Calculated bulk modulus and formation energy for crystals of space group Amm2 that contain silicon

The table lists bulk modulus and formation energy for 10 crystals of space group Amm2 that contain silicon. All values were calculated with PET-OMat-S in UPET.

| crystal | bulk modulus (GPa) | formation energy (eV/atom) |
|---|---|---|
| Zr2VW3Si3 | 195 | −0.428 |
| TaWSi2Ge2 | 170 | −0.175 |
| Ti3Co2NiSi3 | 174 | −0.781 |
| Zr2VCo3Si3 | 170 | −0.708 |
| NbWSi2Ge2 | 164 | −0.215 |
| Mo2SiGe3 | 163 | −0.192 |
| CoNi5Si2Ge | 190 | −0.412 |
| VWSi2Ge2 | 166 | −0.169 |
| Zr2VIr3Si3 | 198 | −0.927 |
| Zr2NbRu3Si3 | 192 | −0.836 |

Crystals with a higher bulk modulus mostly have a lower formation energy. Zr2VW3Si3 and Ti3Co2NiSi3 go against this. Zr2VW3Si3 has the higher bulk modulus (195 GPa against 174 GPa), yet its formation energy is higher: −0.428 eV/atom against −0.781 eV/atom. Likewise, TaWSi2Ge2 does not follow the rule when set against NbWSi2Ge2. Its bulk modulus is higher (170 GPa against 164 GPa), but its formation energy is higher (−0.175 eV/atom against −0.215 eV/atom).